The 10 films that contain hafnium in the table are listed with their density of states near the Fermi level and work function. These were obtained from calculations with revPBE in SIESTA 5.4.2. Before these calculations, the structures were relaxed with PBE.

| crystal | crystal structure | film | DOS within 0.2 eV of the Fermi level (states/eV per atom) | work function (eV) |
|---|---|---|---|---|
| Hf4CuAu(100) | C2/m | 17.2 Å | 1.151 | 3.208 |
| HfN(001) | rock salt | 6.8 Å | 0.252 | 1.854 |
| HfTi2C3(10-10) | P-3m1 | 8.2 Å | 0.603 | 3.508 |
| HfCdAu2Sn2(11-20) | R3m | 6.9 Å | 0.640 | 4.061 |
| HfPtSi2(100) | Pmn2_1 | 8.2 Å | 0.376 | 4.027 |
| HfVO4(010) | Cmmm | 13.3 Å | 0.432 | 5.010 |
| HfTiSi2(100) | Pmn2_1 | 7.4 Å | 0.584 | 3.434 |
| ZrHfN2(010) | C2/m | 4.8 Å | 0.665 | 2.828 |
| HfNi4As2(001) | P4_2/mnm | 9.4 Å | 0.824 | 4.210 |
| HfTaWSi6(001) | – | 13 Å, Hf at the surface | 0.422 | 3.063 |

Highest value of density of states near the Fermi level: Hf4CuAu(100), 1.151 states/eV per atom. Lowest value: HfN(001), 0.252 states/eV per atom. No clear connection between the density of states near the Fermi level and the work function can be seen here.